The table below gives the maximum gap near the Fermi level and defect formation energy of 9 point defects in crystals that contain arsenic, calculated with PBEsol in the unnamed plane-wave code.

| crystal | crystal structure | defect | max. gap near the Fermi level (eV) | defect formation energy (eV) |
|---|---|---|---|---|
| NaLiAsPN4 | I-4 | Li vacancy, cell of 31 atoms | 3.8 | 4.112 |
| AlAs | wurtzite | Al-on-As antisite, cell of 72 atoms | 0.9 | 2.763 |
| Al4As3P | Amm2 | As interstitial, cell of 65 atoms | 0.8 | 3.102 |
| Ga2AsP | R3m | P vacancy, cell of 27 atoms | 0.7 | 3.480 |
| Ga3AlAs4 | Cm | As vacancy (site 4 of 4), +1% biaxial strain in the (001) plane, cell of 31 atoms | 0.5 | 3.426 |
| Ga4SbAsP2 | I-4 | Ga-on-As antisite, cell of 40 atoms | 0.5 | 1.855 |
| GaBAs2 | R3m | As-on-B antisite, cell of 28 atoms | 0.4 | 0.527 |
| Zn3CdAs8 | C222 | Cd-on-Zn antisite (site 2 of 2), cell of 24 atoms | 0.3 | 0.163 |
| Al2Ga4As3P3 | P1 | P-on-Ga antisite (site 2 of 4), cell of 36 atoms | 0.2 | 2.534 |

The values of defect formation energy span the interval between the Cd-on-Zn antisite in Zn3CdAs8, with 0.163 eV, and the Li vacancy in NaLiAsPN4, with 4.112 eV. On the whole, a larger maximum gap near the Fermi level goes with a higher defect formation energy.

Compare the Al-on-As antisite in AlAs with the P vacancy in Ga2AsP: the maximum gap near the Fermi level is 0.9 eV for the Al-on-As antisite in AlAs and 0.7 eV for the P vacancy in Ga2AsP, so larger for the Al-on-As antisite in AlAs, whereas the defect formation energy of the Al-on-As antisite in AlAs, 2.763 eV, is lower than that of the P vacancy in Ga2AsP, 3.480 eV. Another exception is found for the As-on-B antisite in GaBAs2 and the P-on-Ga antisite in Al2Ga4As3P3. Of the two, the As-on-B antisite in GaBAs2 has the larger maximum gap near the Fermi level, at 0.4 eV against 0.2 eV, but its defect formation energy (0.527 eV) is lower than that of the P-on-Ga antisite in Al2Ga4As3P3 (2.534 eV). The 5 crystals that contain phosphorus have a mean defect formation energy of 3.017 eV, against 1.720 eV for the rest.

Only neutral defects are included, and their energies are stated relative to the pure elements as the source and sink of atoms.